**Films with (100) faces, ionisation energy and band gap**

We ran PBE+D4 calculations in VASP 6.6.1 for 12 films with (100) faces. The table gives the resulting ionisation energy and band gap for each of them. For the geometry, we used structures that had already been relaxed with PBE.

```
crystal,crystal structure,film,ionisation energy (eV),band gap (eV)
KAlF4(100),–,"7 Å, F at the surface",9.1,6.371
KAlClF3(100),–,"7 Å, Cl at the surface",7.8,5.128
MgSiO3(100),C2/m,6.3 Å,7.7,4.797
KAlHF3(100),–,"7 Å, H at the surface",7.2,5.581
Ga2O3(100),C2/m,18.2 Å,7.0,1.978
KAlBrF3(100),–,"7 Å, Br at the surface",7.0,4.444
Al2O3(100),C2/m,11.6 Å,6.9,4.345
InHO2(100),Pmn2_1,10.0 Å,6.5,1.511
In2Se3(100),Imm2,8.3 Å,5.9,1.526
Zn2CdSeS2(100),Imm2,8.0 Å,5.9,1.851
CaMgH4(100),P2_1/m,11.5 Å,5.8,2.604
Mg5TeSe3S(100),Imm2,8.6 Å,5.5,2.025
```

- The ionisation energy is highest for KAlF4(100) (9.1 eV) and lowest for Mg5TeSe3S(100) (5.5 eV).
- Crystals with a higher ionisation energy mostly have a larger band gap as well.
- An exception: InHO2(100) has an ionisation energy of 6.5 eV and Mg5TeSe3S(100) one of 5.5 eV, so the ionisation energy of InHO2(100) is higher. Even so, the band gap of InHO2(100) (1.511 eV) is smaller than that of Mg5TeSe3S(100) (2.025 eV).
- If you take only the 3 crystals that contain selenium, the mean ionisation energy is 5.8 eV, compared with 7.2 eV for the rest.
- Ga2O3(100) and Al2O3(100) have nearly the same ionisation energy (7.0 eV and 6.9 eV), but clearly different values of the band gap: 1.978 eV and 4.345 eV.